Table of crystals that contain oxygen with volume per atom and density

For 7 crystals that contain oxygen I calculated the volume per atom and density with PBE, using ABINIT, and collected the results in the table below. The mean atomic mass column needs no calculation at all, since the formula fixes it.

```json
[
  {"crystal": "SiO2", "structure": "P2_13", "mean atomic mass (u)": 20.03, "volume per atom (Å³)": 15.74, "density (g/cm³)": 2.11},
  {"crystal": "NaLiMg2V2O8", "structure": "Amm2", "mean atomic mass (u)": 22.03, "volume per atom (Å³)": 11.74, "density (g/cm³)": 3.12},
  {"crystal": "GeO2", "structure": "P3_121", "mean atomic mass (u)": 34.88, "volume per atom (Å³)": 14.37, "density (g/cm³)": 4.03},
  {"crystal": "HfSiO4", "structure": "Cmmm", "mean atomic mass (u)": 45.10, "volume per atom (Å³)": 10.36, "density (g/cm³)": 7.23},
  {"crystal": "Zn2CdO3", "structure": "I-4m2", "mean atomic mass (u)": 48.53, "volume per atom (Å³)": 13.69, "density (g/cm³)": 5.89},
  {"crystal": "WO3", "structure": "Im-3", "mean atomic mass (u)": 57.96, "volume per atom (Å³)": 13.96, "density (g/cm³)": 6.89},
  {"crystal": "ZrSnPb2O6", "structure": "R3m", "mean atomic mass (u)": 72.03, "volume per atom (Å³)": 14.69, "density (g/cm³)": 8.14}
]
```

If you compare the volume per atom column with the density column, there is no clear pattern between them in this set. Mean atomic mass in u, divided by volume per atom in Å³, times 1.6605: that is the density in g/cm³. Of all the entries, HfSiO4 has the smallest volume per atom (10.36 Å³), while SiO2 has the largest (15.74 Å³).